# Values of Young's modulus, Debye temperature and maximum zone-centre phonon frequency without LO shift for a set of crystals of three elements

We look at 10 crystals of three elements in this table. The columns hold the Young's modulus, Debye temperature and maximum zone-centre phonon frequency without LO shift. Every value was calculated with MACE 0.3.16 using MACE-MPA-0.

```json
[
  {"crystal": "CrMoN2", "structure": "Pmm2", "Young's modulus (GPa)": 424.75, "elastic Debye temperature (K)": 720, "max. phonon at Γ, no LO shift (cm⁻¹)": 536},
  {"crystal": "NbMoC", "structure": "P4/nmm", "Young's modulus (GPa)": 338.61, "elastic Debye temperature (K)": 553, "max. phonon at Γ, no LO shift (cm⁻¹)": 607},
  {"crystal": "SrTiO3", "structure": "cubic perovskite", "Young's modulus (GPa)": 268.98, "elastic Debye temperature (K)": 668, "max. phonon at Γ, no LO shift (cm⁻¹)": 501},
  {"crystal": "BaTiO3", "structure": "cubic perovskite", "Young's modulus (GPa)": 261.49, "elastic Debye temperature (K)": 590, "max. phonon at Γ, no LO shift (cm⁻¹)": 444},
  {"crystal": "Nb6As5P", "structure": "P-62m", "Young's modulus (GPa)": 261.36, "elastic Debye temperature (K)": 472, "max. phonon at Γ, no LO shift (cm⁻¹)": 274},
  {"crystal": "NbAlC2", "structure": "R-3m", "Young's modulus (GPa)": 247.03, "elastic Debye temperature (K)": 618, "max. phonon at Γ, no LO shift (cm⁻¹)": 638},
  {"crystal": "Fe2Ni3Pt2", "structure": "I4/mmm", "Young's modulus (GPa)": 216.11, "elastic Debye temperature (K)": 364, "max. phonon at Γ, no LO shift (cm⁻¹)": 251},
  {"crystal": "La3Sb2S", "structure": "P-3m1", "Young's modulus (GPa)": 77.97, "elastic Debye temperature (K)": 236, "max. phonon at Γ, no LO shift (cm⁻¹)": 190},
  {"crystal": "Ag2AuSn", "structure": "Pmm2", "Young's modulus (GPa)": 41.62, "elastic Debye temperature (K)": 143, "max. phonon at Γ, no LO shift (cm⁻¹)": 129},
  {"crystal": "Mg3Te2Se", "structure": "Imm2", "Young's modulus (GPa)": 37.96, "elastic Debye temperature (K)": 211, "max. phonon at Γ, no LO shift (cm⁻¹)": 254}
]
```

In this set, CrMoN2 has the highest Young's modulus: 424.75 GPa. Mg3Te2Se lies at the other end, with 37.96 GPa. The Young's modulus and the Debye temperature tend to rise together in this table. A crystal with a higher Young's modulus will most often have a higher Debye temperature. A few may break the pattern. Here is a case that breaks the rule. NbMoC has a Young's modulus of 338.61 GPa, NbAlC2 one of 247.03 GPa. So the Young's modulus is higher for NbMoC. Its Debye temperature is 553 K, though, and that is lower than 618 K for NbAlC2.